The table lists the change in volume per atom and distance to the site's neighbours of 11 palladium-doped crystals. All values were calculated with EAM in LAMMPS 22 Jul 2025.

```
crystal  crystal structure                                                             defect  change in volume (%)  mean distance to neighbours (Å)
Ti                     hcp                                         Pd-doped, cell of 36 atoms                −0.315                            2.922
Ag3Au             P6_3/mmc                                         Pd-doped, cell of 24 atoms                −0.451                            2.868
Ag                     fcc                                         Pd-doped, cell of 27 atoms                −0.601                            2.867
Al3Ag                 Cmmm                                         Pd-doped, cell of 32 atoms                −0.430                            2.843
Ag3Pt           Cu3Au type                                         Pd-doped, cell of 32 atoms                 0.281                            2.831
Au3Pt5              I4/mmm                                         Pd-doped, cell of 32 atoms                −0.506                            2.797
NiPt                P4/mmm                                         Pd-doped, cell of 32 atoms                 0.148                            2.627
Cu                     fcc                                         Pd-doped, cell of 27 atoms                 1.082                            2.583
Al2Pt               I4/mmm  Pd-doped, +1% biaxial strain in the (001) plane, cell of 24 atoms                 0.474                            2.576
NiCu                P4/mmm                                         Pd-doped, cell of 32 atoms                 1.152                            2.567
FeNi6Pt             P4/mmm                                         Pd-doped, cell of 32 atoms                 0.736                            2.547
```

The change in volume per atom of Pd-doped NiCu is 1.152 %, the largest in the table. The change in volume per atom of Pd-doped Ag is −0.601 %, the smallest. The change in volume per atom and the distance to the site's neighbours tend to move in opposite directions. Where the change in volume per atom is larger, the distance to the site's neighbours is mostly smaller.

The tendency fails for Pd-doped Ti and Pd-doped Au3Pt5. Of the two, Pd-doped Ti has the larger change in volume per atom, with −0.315 % against −0.506 %. But the distance to the site's neighbours of Pd-doped Ti is larger: 2.922 Å against 2.797 Å. The mean change in volume per atom is 0.679 % for the 3 crystals that contain nickel. It is −0.058 % for the remaining crystals.